Outward shift of the neighbours and maximum gap near the Fermi level of point defects in crystals that contain silicon

Below are outward shift of the neighbours and maximum gap near the Fermi level for 16 point defects in crystals that contain silicon. The values come from r2SCAN calculations run in VASP 6.6.1.

```json
[
  {"crystal": "SiGeO4", "crystal structure": "P-42_1m", "defect": "Ge-on-Si antisite, cell of 24 atoms", "mean outward shift of neighbours (Å)": 0.066, "max. gap near the Fermi level (eV)": 3.8},
  {"crystal": "HfTi2Si3C6", "crystal structure": "P31m", "defect": "Hf-on-Ti antisite, cell of 36 atoms", "mean outward shift of neighbours (Å)": 0.090, "max. gap near the Fermi level (eV)": 1.3},
  {"crystal": "Si5Ge3", "crystal structure": "Cmm2", "defect": "Si-on-Ge antisite (next to 1 Ge and 3 Si), cell of 32 atoms", "mean outward shift of neighbours (Å)": -0.036, "max. gap near the Fermi level (eV)": 0.6},
  {"crystal": "HfSiGeSnO8", "crystal structure": "I-4m2", "defect": "O vacancy (2-fold site), cell of 23 atoms", "mean outward shift of neighbours (Å)": -0.259, "max. gap near the Fermi level (eV)": 1.5},
  {"crystal": "Si3N4", "crystal structure": "P6_3/m", "defect": "Si vacancy, cell of 27 atoms", "mean outward shift of neighbours (Å)": 0.133, "max. gap near the Fermi level (eV)": 3.4},
  {"crystal": "SiGe5N8", "crystal structure": "Pm", "defect": "Si-on-Ge antisite (site 2 of 5), cell of 28 atoms", "mean outward shift of neighbours (Å)": -0.083, "max. gap near the Fermi level (eV)": 3.1},
  {"crystal": "Sr2Si", "crystal structure": "Pnma", "defect": "Sr vacancy (3-fold site), cell of 23 atoms", "mean outward shift of neighbours (Å)": 0.202, "max. gap near the Fermi level (eV)": 0.8},
  {"crystal": "Hf4Ti2SiGeO16", "crystal structure": "P-4m2", "defect": "O vacancy (site 2 of 4), cell of 23 atoms", "mean outward shift of neighbours (Å)": -0.143, "max. gap near the Fermi level (eV)": 3.0},
  {"crystal": "Mg4SiGeO8", "crystal structure": "P3m1", "defect": "Mg vacancy (site 1 of 2), cell of 27 atoms", "mean outward shift of neighbours (Å)": 0.132, "max. gap near the Fermi level (eV)": 4.3},
  {"crystal": "SiC", "crystal structure": "zinc blende", "defect": "Si-on-C antisite, cell of 54 atoms", "mean outward shift of neighbours (Å)": 0.236, "max. gap near the Fermi level (eV)": 1.0},
  {"crystal": "MgSiN2", "crystal structure": "I-42d", "defect": "Si vacancy, cell of 31 atoms", "mean outward shift of neighbours (Å)": 0.330, "max. gap near the Fermi level (eV)": 1.9},
  {"crystal": "CaLi2SiO4", "crystal structure": "I-42m", "defect": "Ca vacancy, cell of 31 atoms", "mean outward shift of neighbours (Å)": 0.122, "max. gap near the Fermi level (eV)": 6.1},
  {"crystal": "Hf3Si3N8", "crystal structure": "C2", "defect": "Hf vacancy (site 1 of 2), cell of 27 atoms", "mean outward shift of neighbours (Å)": -0.274, "max. gap near the Fermi level (eV)": 0.7},
  {"crystal": "Mg2SiO4", "crystal structure": "spinel", "defect": "O vacancy, cell of 27 atoms", "mean outward shift of neighbours (Å)": -0.088, "max. gap near the Fermi level (eV)": 3.1},
  {"crystal": "SiGe2Sn3N8", "crystal structure": "Imm2", "defect": "Sn-on-Ge antisite, cell of 28 atoms", "mean outward shift of neighbours (Å)": 0.095, "max. gap near the Fermi level (eV)": 1.4},
  {"crystal": "SiGeN2O", "crystal structure": "Cc", "defect": "N vacancy (next to 2 Ge and 1 Si), cell of 29 atoms", "mean outward shift of neighbours (Å)": -0.106, "max. gap near the Fermi level (eV)": 1.3}
]
```

The outward shift of the neighbours ranges from -0.274 Å for the Hf vacancy in Hf3Si3N8 to 0.330 Å for the Si vacancy in MgSiN2. Here the outward shift of the neighbours varies without a clear connection to the maximum gap near the Fermi level. Split the table into the 4 crystals that contain hafnium and the rest. The mean outward shift of the neighbours is -0.147 Å in the first group and 0.084 Å in the second.